Band gaps calculated for crystals of space group P-3m1 that contain oxygen

Calculations with HSE06@PBE, run in GPAW, gave the band gaps of 11 crystals of space group P-3m1 that contain oxygen, which are listed in the table. The geometries came from an earlier relaxation with PBEsol. The column for mean atomic mass was filled in from the formulas, not from the calculations.

| crystal | band gap (eV) | mean atomic mass (u) |
|---|---|---|
| Hf2SnO6 | 4.12 | 63.5 |
| Ba3Nb2PbO9 | 3.55 | 63.3 |
| BaSr2O3 | 4.30 | 60.1 |
| Sr3Hf2SnO9 | 6.07 | 58.8 |
| Sr5Ta2Nb2O15 | 4.96 | 51.1 |
| Y2O3 | 5.96 | 45.2 |
| CsNaSeO4 | 5.42 | 42.7 |
| AlGaIn2O6 | 3.33 | 42.2 |
| Mg4CdSnO6 | 1.26 | 35.4 |
| K2BaMgP2O8 | 7.34 | 30.7 |
| KNaSeO4 | 5.64 | 29.3 |

The largest band gap in the table was found for K2BaMgP2O8 (7.34 eV), the smallest band gap for Mg4CdSnO6 (1.26 eV). Comparing the band gap with the mean atomic mass gave no clear pattern for the crystals in the table.